**Electron affinity, band gap and ionisation energy across films that contain lanthanum, calculated values**

The table below lists the electron affinity, band gap and ionisation energy of 9 films that contain lanthanum, which I calculated with PBE in CP2K. I did not relax the structures in this step. They had been relaxed with PBEsol beforehand.

```
crystal	crystal structure	film	electron affinity (eV)	band gap (eV)	ionisation energy (eV)
LaYV2O8(100)	I-4m2	3.6 Å	3.534	3.3	6.8
LaB6(111)	Pm-3m	4.8 Å	3.987	0.2	4.1
KLaC2O6(010)	C2/m	5.0 Å	2.309	4.0	6.3
LaCuSeO(100)	P4/nmm	6.0 Å	2.192	1.1	3.2
LaTaSi2O8(100)	I-4m2	6.9 Å	4.129	3.2	7.3
La2MgTiO6(010)	P2_1/c	8.4 Å	2.754	3.1	5.8
LaCl3(0001)	P6_3/m	4.3 Å	3.145	5.2	8.3
La2O3(11-20)	P-3m1	3.9 Å	1.192	2.7	3.9
LaYO3(010)	C2/m	3.8 Å	1.375	2.8	4.2
```

Crystals with a larger band gap tend to have a higher ionisation energy as well, though not in every case. I find that KLaC2O6(010) and LaTaSi2O8(100) break the tendency. KLaC2O6(010) has the larger band gap (4.0 eV to 3.2 eV), while its ionisation energy, 6.3 eV, is lower than that of LaTaSi2O8(100), 7.3 eV. I find the largest band gap for LaCl3(0001), 5.2 eV, and the smallest band gap for LaB6(111), 0.2 eV.